### Computed values of distance to the site's neighbours, change in volume per atom and maximum atomic spin moment in point defects in crystals that contain titanium

Each row of the table is one of 14 point defects in crystals that contain titanium. The columns hold distance to the site's neighbours, change in volume per atom and maximum atomic spin moment. These were obtained from calculations with PBE in VASP.

| crystal | crystal structure | defect | mean distance to neighbours (Å) | change in volume (%) | max. spin moment of an atom (μB) |
|---|---|---|---|---|---|
| Ti3V2Ge3 | P6_3/mcm | Fe-doped, cell of 32 atoms | 2.585 | -0.45 | 1.9 |
| TiWCN | P3m1 | 11.1% Ta | 2.203 | 0.54 | 0.6 |
| SrTi2PbO6 | Pmm2 | 8.33% N | 1.972 | 1.27 | 0.5 |
| Ti2Pt2SiGe | R3m | V-doped, −0.8% biaxial strain in the (0001) plane, cell of 24 atoms | 2.797 | -0.23 | 1.1 |
| Ti3Ir | Pm-3n | Fe-doped, cell of 32 atoms | 2.770 | -0.58 | 0.3 |
| TiNiSi2 | P4/mmm | Fe-doped, cell of 32 atoms | 2.607 | -0.03 | 1.0 |
| Ti3VO8 | Pm | N-doped, cell of 24 atoms | 1.798 | -0.85 | 0.8 |
| ZrTiNi2O6 | R3 | Li-doped, cell of 40 atoms | 2.175 | -0.56 | 1.5 |
| MgTi2MnO6 | R3 | Sc-doped, cell of 40 atoms | 2.118 | 0.05 | 4.1 |
| ZrTi2Pb3O9 | Pmm2 | 11.1% N | 2.091 | -0.38 | 0.5 |
| BaTiO3 | R3m | 16.7% N | 2.058 | 1.04 | 0.5 |
| TiVO3 | R3c | Sn-doped, cell of 40 atoms | 2.100 | 1.88 | 1.9 |
| ScTiCo4 | F-43m | Ta-doped, cell of 24 atoms | 2.836 | 0.06 | 0.8 |
| BaSrTi2O6 | Amm2 | 4.17% P | 2.393 | 5.14 | 0.3 |

The largest change in volume per atom in the table is that of BaSrTi2O6 with 4.17% P, 5.14 %. The smallest is that of N-doped Ti3VO8, -0.85 %. In this table, the maximum atomic spin moment and the change in volume per atom show no clear relation.